### Comparison of density and mean nearest-neighbour distance across crystals that contain tin

Calculations with PBE in VASP 6.6.1 gave the density and mean nearest-neighbour distance of the 8 crystals that contain tin shown below. Mean atomic masses are taken from the formulas, not from the calculations.

```json
[
  {"crystal": "Ge3Sn3P5N3", "structure": "P-6", "mean atomic mass (u)": 55, "density (g/cm³)": 4.341, "mean nearest-neighbour distance (Å)": 2.167},
  {"crystal": "Si6Sn", "structure": "R3m", "mean atomic mass (u)": 41, "density (g/cm³)": 3.045, "mean nearest-neighbour distance (Å)": 2.404},
  {"crystal": "Ni3Cu2Sn2", "structure": "Cm", "mean atomic mass (u)": 77, "density (g/cm³)": 8.302, "mean nearest-neighbour distance (Å)": 2.429},
  {"crystal": "MnCu2SnSe4", "structure": "Pmm2", "mean atomic mass (u)": 77, "density (g/cm³)": 5.256, "mean nearest-neighbour distance (Å)": 2.465},
  {"crystal": "Ge3Sn", "structure": "Cmcm", "mean atomic mass (u)": 84, "density (g/cm³)": 5.197, "mean nearest-neighbour distance (Å)": 2.535},
  {"crystal": "Ge6SnPb5", "structure": "P-4m2", "mean atomic mass (u)": 133, "density (g/cm³)": 6.689, "mean nearest-neighbour distance (Å)": 2.769},
  {"crystal": "ZnSn3S4", "structure": "R-3m", "mean atomic mass (u)": 69, "density (g/cm³)": 5.004, "mean nearest-neighbour distance (Å)": 2.808},
  {"crystal": "Sn3Bi2", "structure": "Pn-3m", "mean atomic mass (u)": 155, "density (g/cm³)": 6.548, "mean nearest-neighbour distance (Å)": 3.171}
]
```

The largest mean nearest-neighbour distance in the table belongs to Sn3Bi2 (3.171 Å), the smallest to Ge3Sn3P5N3 (2.167 Å). A higher mean atomic mass generally goes with a larger mean nearest-neighbour distance. Ge3Sn and ZnSn3S4 depart from this. Ge3Sn has the higher mean atomic mass (84 u against 69 u), yet its mean nearest-neighbour distance is smaller (2.535 Å against 2.808 Å).